Computed values of ionisation energy and electron affinity for films that contain nitrogen

The following table contains the ionisation energy and electron affinity of 15 films that contain nitrogen. All values are calculated, using PBE in Quantum ESPRESSO. Prior to these calculations, all structures had been relaxed using PBEsol.

\begin{tabular}{lrrrr}
\hline
crystal & crystal structure & film & ionisation energy (eV) & electron affinity (eV) \\
\hline
LuN(001) & rock salt & 14.1 Å & 3.283 & 3.12 \\
YSc2N3(010) & Immm & 9.3 Å & 3.291 & 3.18 \\
ScN(001) & rock salt & 6.7 Å & 3.470 & 3.32 \\
YAlN2(11-20) & P3m1 & 6.9 Å & 3.551 & 1.94 \\
HfTiRuN3(010) & Imm2 & 8.3 Å & 3.600 & 3.51 \\
YSc4N5(100) & C2/m & 9.3 Å & 3.755 & 3.11 \\
GaAlN2(110) & P4/mmm & 6.2 Å & 4.251 & 3.76 \\
VN(11-20) & wurtzite & 5.9 Å & 4.427 & 4.41 \\
Al3P2N(110) & – & 12 Å, N at the surface & 4.799 & 4.21 \\
InAlN2(11-20) & R3m & 9.9 Å & 5.193 & 4.27 \\
AlIn2N3(110) & – & 11 Å, Al at the surface & 5.237 & 4.90 \\
AlB2N3(100) & I-4m2 & 8.1 Å & 5.351 & 3.87 \\
InN(11-20) & – & 7 Å, In at the surface & 5.352 & 4.81 \\
ZnGeN2(100) & Pna2\_1 & 8.2 Å & 5.504 & 4.30 \\
GaInN2(11-20) & – & 7 Å, Ga at the surface & 5.655 & 4.74 \\
\hline
\end{tabular}

In most cases, a crystal with a higher ionisation energy also has a larger electron affinity. The tendency does not hold for AlB2N3(100) and VN(11-20). Although the ionisation energy of AlB2N3(100) is higher (5.351 eV, compared with 4.427 eV), its electron affinity of 3.87 eV is smaller than the 4.41 eV of VN(11-20). Another exception concerns YSc4N5(100) and ScN(001). Of the two, YSc4N5(100) has the higher ionisation energy, 3.755 eV as opposed to 3.470 eV. Its electron affinity, however, is smaller than that of ScN(001), at 3.11 eV against 3.32 eV. For YAlN2(11-20) and HfTiRuN3(010) the ionisation energy is 3.551 eV and 3.600 eV, nearly equal, whereas the electron affinity is clearly different, 1.94 eV and 3.51 eV. AlIn2N3(110) shows the largest electron affinity, 4.90 eV, whereas YAlN2(11-20) shows the smallest, 1.94 eV. The 3 crystals that contain yttrium have a mean electron affinity of 2.74 eV, the remaining ones a mean of 4.10 eV.